Calculated mean nearest-neighbour distance, density of states near the Fermi level and formation energy for crystals that contain silicon

For 10 crystals that contain silicon, the mean nearest-neighbour distance, density of states near the Fermi level and formation energy were calculated with LDA in ABINIT. The results are listed in the table below.

| crystal | structure | mean nearest-neighbour distance (Å) | DOS within 0.2 eV of the Fermi level (states/eV per atom) | formation energy (eV/atom) |
|---|---|---|---|---|
| Si5C | P3m1 | 2.11 | 0.133 | 0.265 |
| Ni2Si | I4/mmm | 2.25 | 0.387 | −0.458 |
| V3Si | Pm-3n | 2.37 | 1.470 | −0.516 |
| Pd2Si | antifluorite | 2.43 | 0.568 | −0.664 |
| VRuSi | half-Heusler | 2.43 | 1.532 | −0.251 |
| Pt2Si | I4/mmm | 2.45 | 0.244 | −0.753 |
| VSi2 | P6_422 | 2.45 | 0.574 | −0.580 |
| VWSi | half-Heusler | 2.51 | 0.897 | 0.566 |
| NbSi2 | P6_422 | 2.56 | 0.386 | −0.643 |
| CaSi2 | R-3m | 2.60 | 0.285 | −0.445 |

Sorted by formation energy, the crystals show no systematic order in density of states near the Fermi level. Of the crystals in the table, 4 contain vanadium. Their mean density of states near the Fermi level is 1.118 states/eV per atom, against 0.334 states/eV per atom for the remaining crystals.